# Calculated elastic constant C13, mean nearest-neighbour distance, bulk modulus and elastic constant C11 of crystals of space group I4mm

Listed below are the elastic constant C13, mean nearest-neighbour distance, bulk modulus and elastic constant C11 of 7 crystals of space group I4mm, as calculated with PBEsol in the unnamed plane-wave code.

```
crystal,C13 (GPa),mean nearest-neighbour distance (Å),bulk modulus (GPa),C11 (GPa)
TaNbVC3,126,2.125,318.82,623.2
Al3NiRu,112,2.509,170.10,265.2
TaCrN2,23,2.060,153.59,461.9
Ti3NbGe2,92,2.618,152.47,201.3
NiCuSn,116,2.590,137.77,148.5
HfTi3Ge2,84,2.662,137.11,176.8
ZrTi3Ge2,81,2.671,135.05,176.4
```

At the top end of the mean nearest-neighbour distance range stands ZrTi3Ge2 with 2.671 Å. The bottom end is TaCrN2 with 2.060 Å. Crystals with a larger mean nearest-neighbour distance mostly have a lower bulk modulus, though not every pair follows this. For TaNbVC3 and TaCrN2 the tendency is reversed: mean nearest-neighbour distance 2.125 Å against 2.060 Å, bulk modulus 318.82 GPa against 153.59 GPa, so TaNbVC3 has the larger mean nearest-neighbour distance but the higher bulk modulus.